The table below lists the Debye temperature and volume per atom of 15 crystals of space group Cmm2, calculated with MACE-MPA-0 in MACE.

```
crystal      elastic Debye temperature (K)  volume per atom (Å³)
Hf2VMoO8                             482.4                  12.1
Ti2Cr2CN3                            727.1                   8.8
Si5Sn2C                              301.5                  20.7
Hf2TiNbS8                            303.2                  21.4
Hf2TaIrO8                            415.9                  12.2
Si5Sn2Pb                             226.6                  26.1
Si2GeSnO8                            800.6                   9.5
Mg2BiSb3O12                          518.7                  12.0
Hf2SiGeO8                            592.1                  10.6
Hf2NbIrO8                            432.6                  12.3
Ta2NbW3                              298.0                  17.2
Hf2NbVO8                             496.7                  12.3
Ba2CaTi3O9                           424.1                  13.1
Hf2VIrO8                             449.1                  11.8
Hf2SiSnO8                            548.4                  11.4
```

On the whole, the Debye temperature is lower where the volume per atom is larger, though the tendency is not strict. Hf2TiNbS8 and Ta2NbW3 run against this tendency. Hf2TiNbS8 has the larger volume per atom of the two (21.4 Å³ against 17.2 Å³), yet its Debye temperature is higher (303.2 K against 298.0 K). The mean volume per atom is 11.7 Å³ among the 10 crystals that contain oxygen and 18.8 Å³ among those that do not. For Hf2VIrO8 11.8 Å³, Hf2NbIrO8 12.3 Å³, Hf2TaIrO8 12.2 Å³, which differ only by one element taken down its group, no uniform direction of change in the volume per atom is found. The largest volume per atom in the table belongs to Si5Sn2Pb, at 26.1 Å³. The smallest belongs to Ti2Cr2CN3, at 8.8 Å³.